**Calculated minimum optical phonon frequency and lattice parameter b for crystals of space group Fmmm that contain tungsten**

Let's start with the table. It has 8 crystals of space group Fmmm that contain tungsten, and the minimum optical phonon frequency and lattice parameter b for each come from calculations with EAM in LAMMPS.

```json
[
  {"crystal": "TaW6", "min. optical phonon at Γ (cm⁻¹)": 51.16, "b (Å)": 4.499},
  {"crystal": "AlW6", "min. optical phonon at Γ (cm⁻¹)": 39.95, "b (Å)": 4.500},
  {"crystal": "AgW6", "min. optical phonon at Γ (cm⁻¹)": 41.27, "b (Å)": 4.504},
  {"crystal": "W6Mo", "min. optical phonon at Γ (cm⁻¹)": 56.77, "b (Å)": 4.475},
  {"crystal": "TiW6", "min. optical phonon at Γ (cm⁻¹)": 44.40, "b (Å)": 4.501},
  {"crystal": "Ta3W2", "min. optical phonon at Γ (cm⁻¹)": 54.00, "b (Å)": 4.584},
  {"crystal": "Ta6W", "min. optical phonon at Γ (cm⁻¹)": 35.45, "b (Å)": 4.637},
  {"crystal": "Ta2W", "min. optical phonon at Γ (cm⁻¹)": 76.08, "b (Å)": 4.596}
]
```

So here the minimum optical phonon frequency doesn't follow the lattice parameter b in any obvious way.